### Calculated effective hole mass, band gap, effective electron mass and volume per atom for crystals that contain sulfur

The table below lists the effective hole mass, band gap, effective electron mass and volume per atom of 8 crystals that contain sulfur, all calculated with GFN1-xTB in tblite.

```json
[
  {"crystal": "W2Mo2Se5S3", "structure": "Pm", "hole mass (mₑ)": 1.1, "band gap (eV)": 1.28, "electron mass (mₑ)": 0.855, "volume per atom (Å³)": 18.49},
  {"crystal": "W2Se3S", "structure": "P3m1", "hole mass (mₑ)": 0.8, "band gap (eV)": 1.40, "electron mass (mₑ)": 0.615, "volume per atom (Å³)": 18.32},
  {"crystal": "W2Mo2Se3S5", "structure": "Cm", "hole mass (mₑ)": 1.0, "band gap (eV)": 1.37, "electron mass (mₑ)": 0.870, "volume per atom (Å³)": 17.98},
  {"crystal": "WSeS", "structure": "P6_3mc", "hole mass (mₑ)": 0.7, "band gap (eV)": 1.52, "electron mass (mₑ)": 0.624, "volume per atom (Å³)": 17.76},
  {"crystal": "W2MoSe2S4", "structure": "P3m1", "hole mass (mₑ)": 0.7, "band gap (eV)": 1.08, "electron mass (mₑ)": 0.832, "volume per atom (Å³)": 17.74},
  {"crystal": "W2Mo2TeS7", "structure": "P3m1", "hole mass (mₑ)": 0.7, "band gap (eV)": 0.47, "electron mass (mₑ)": 0.887, "volume per atom (Å³)": 17.40},
  {"crystal": "W3MoS8", "structure": "Pmm2", "hole mass (mₑ)": 0.8, "band gap (eV)": 1.42, "electron mass (mₑ)": 0.823, "volume per atom (Å³)": 17.16},
  {"crystal": "W3MoS8", "structure": "Imm2", "hole mass (mₑ)": 0.8, "band gap (eV)": 1.42, "electron mass (mₑ)": 0.829, "volume per atom (Å³)": 17.16}
]
```

The band gap spans from 0.47 eV for W2Mo2TeS7 to 1.52 eV for WSeS. As a rule of thumb for this table, the band gap is smaller in crystals whose effective electron mass is larger. Not every pair fits. W2Mo2Se3S5 has an effective electron mass of 0.870 mₑ and W2MoSe2S4 one of 0.832 mₑ, so the effective electron mass of W2Mo2Se3S5 is larger, but the band gap of W2Mo2Se3S5 is larger: 1.37 eV, compared with 1.08 eV for W2MoSe2S4.